## Calculated outward shift of the neighbours, maximum shift of a host atom and maximum gap near the Fermi level of point defects in crystals that contain sulfur

Calculations with PBEsol in Quantum ESPRESSO 7.5 yield the outward shift of the neighbours, maximum shift of a host atom and maximum gap near the Fermi level of 19 point defects in crystals that contain sulfur, which the table collects.

| crystal | crystal structure | defect | mean outward shift of neighbours (Å) | max. shift of a host atom (Å) | max. gap near the Fermi level (eV) |
|---|---|---|---|---|---|
| ZnS | zinc blende | S vacancy, cell of 31 atoms | −0.3 | 0.34 | 2.3 |
| Cd2SeS | P-4m2 | S vacancy, cell of 31 atoms | −0.3 | 0.62 | 1.4 |
| Zn2SeS | P3m1 | Zn vacancy (next to 1 S and 3 Se), cell of 35 atoms | −0.2 | 0.20 | 1.5 |
| AlGaIn2S6 | R3 | In vacancy (site 2 of 2), cell of 29 atoms | −0.1 | 0.28 | 1.0 |
| ZrS2 | – | S-on-Zr antisite, sheet, cell of 36 atoms | −0.1 | 0.19 | 1.2 |
| MgSc4ZnS8 | F-43m | Zn-on-Sc antisite, cell of 28 atoms | 0.0 | 0.04 | 1.0 |
| LaAgSO | P4/nmm | Ag-on-S antisite, cell of 32 atoms | 0.0 | 0.10 | 1.6 |
| CdPb2SeS2 | P-3m1 | S vacancy, cell of 23 atoms | 0.0 | 0.19 | 0.3 |
| CrAgS2 | R3m | Ag vacancy, cell of 27 atoms | 0.0 | 0.31 | 0.5 |
| Sr2SnS4 | Ama2 | Sr vacancy (7-fold site), cell of 27 atoms | 0.0 | 1.51 | 1.5 |
| Pb5SeS4 | R-3m | Pb vacancy (site 1 of 3), cell of 29 atoms | 0.1 | 0.14 | 0.4 |
| Pb5Se2S3 | R-3m | Pb vacancy (site 2 of 3), cell of 29 atoms | 0.1 | 0.15 | 0.4 |
| La2SO2 | C2/m | O vacancy, +1.2% biaxial strain in the (10-10) plane, cell of 29 atoms | 0.1 | 0.13 | 2.3 |
| Cd2HgS3 | P3m1 | Hg-on-S antisite (site 1 of 6), cell of 36 atoms | 0.1 | 1.34 | 0.3 |
| In2CS | R3m | S-on-C antisite, cell of 28 atoms | 0.2 | 0.26 | 0.4 |
| InTlS2 | R-3m | In vacancy, cell of 27 atoms | 0.2 | 0.19 | 0.7 |
| LaCuSO | P4/nmm | La vacancy, cell of 31 atoms | 0.2 | 0.20 | 2.1 |
| Zn4Te2SeS | P-42m | Te-on-S antisite, cell of 32 atoms | 0.2 | 0.24 | 1.0 |
| Rb4GeS4 | P-43m | Ge vacancy, cell of 35 atoms | 0.8 | 0.77 | 2.3 |

Of the crystals in the table, the Sr vacancy in Sr2SnS4 has the largest maximum shift of a host atom, 1.51 Å, and the Zn-on-Sc antisite in MgSc4ZnS8 the smallest maximum shift of a host atom, 0.04 Å. The table shows no clear relation between maximum gap near the Fermi level and maximum shift of a host atom. The mean maximum shift of a host atom is 0.72 Å for the 3 crystals that contain cadmium and 0.32 Å for the others.